Volume per atom and minimum optical phonon frequency of crystals of three elements

Listed are 10 crystals of three elements together with their volume per atom and minimum optical phonon frequency. The values were calculated in LAMMPS 22 Jul 2025 with rigid-ion Morse.

```
crystal	structure	volume per atom (Å³)	min. optical phonon at Γ (cm⁻¹)
Si3GeO8	Pmmm	8.61	166
Ca5Zn2O7	C2/m	12.39	-159
Ca3ZnO4	R-3m	12.45	59
Ca3ZnO4	Pmm2	15.40	-178
ZrGeO4	Pmma	12.41	61
CrFeO3	R-3	9.67	222
Mg2ZnO3	I4/mmm	9.37	169
MgCo3O4	Amm2	12.53	59
SnSiO4	P321	20.25	-49
TiSiO4	Ima2	22.47	-35
```

The minimum optical phonon frequency ranges from −178 cm⁻¹ for Ca3ZnO4 (Pmm2) to 222 cm⁻¹ for CrFeO3. Taken as a whole, the data suggest that a higher minimum optical phonon frequency is usually accompanied by a smaller volume per atom. One departure from this pattern concerns MgCo3O4 and Ca5Zn2O7. The minimum optical phonon frequency of MgCo3O4 is higher (59 cm⁻¹ against −159 cm⁻¹), while its volume per atom is larger (12.53 Å³ against 12.39 Å³). Another case of this kind concerns CrFeO3 and Si3GeO8. The minimum optical phonon frequency of CrFeO3 is higher, at 222 cm⁻¹ as opposed to 166 cm⁻¹, while its volume per atom is larger, with 9.67 Å³ for CrFeO3 and 8.61 Å³ for Si3GeO8. Averaged over the 3 crystals that contain calcium, the minimum optical phonon frequency is −93 cm⁻¹. For the others it is 85 cm⁻¹.

An imaginary phonon frequency is shown in the table as a negative value. Such a frequency indicates that the structure does not represent a stable form.